Tabulated are calculated transverse speed of sound and Poisson's ratio (PET-OMat-S, UPET 0.3.1) for 17 crystals of four elements.

| crystal | structure | transverse speed of sound (km/s) | Poisson's ratio |
|---|---|---|---|
| MgPbTeSe | P3m1 | 0.7 | 0.4619 |
| GaIn4Sb4As | R-3m | 1.5 | 0.3655 |
| Zn2Hg2TeS3 | P3m1 | 1.6 | 0.3552 |
| Cd8Te3Se4S | R3m | 1.6 | 0.3472 |
| MgCd3Se2S2 | Cmm2 | 1.9 | 0.3471 |
| Co4NiCu5Pt2 | Pmm2 | 2.3 | 0.3418 |
| Na2AlGaS4 | I-4 | 2.4 | 0.3354 |
| Hg4TeSe2S | P4/mmm | 1.4 | 0.3348 |
| ScAl2RuO6 | R3 | 4.1 | 0.3171 |
| Ni2PdIrSi4 | Pm | 3.1 | 0.2992 |
| TaWCN | P-6 | 3.2 | 0.2940 |
| HfVW2Si4 | Pm | 3.0 | 0.2924 |
| Zn4Te2SeS | P1 | 2.2 | 0.2915 |
| Al2In2As3P | Pmm2 | 2.7 | 0.2700 |
| Mg4Si3GeN8 | P1 | 5.5 | 0.2425 |
| BaAl9FeNi | P-6m2 | 3.9 | 0.2099 |
| Lu5Y2GaN8 | P4/mmm | 3.6 | 0.1969 |

Where the Poisson's ratio is higher, the transverse speed of sound is usually lower. Counter to this, the transverse speed of sound of ScAl2RuO6 (4.1 km/s) is higher than that of Al2In2As3P (2.7 km/s), although ScAl2RuO6 has the higher Poisson's ratio (0.3171 against 0.2700). MgPbTeSe has the highest Poisson's ratio (0.4619), Lu5Y2GaN8 the lowest (0.1969). Crystals that contain nitrogen (3 in total) average 0.2445 in Poisson's ratio, the others 0.3264.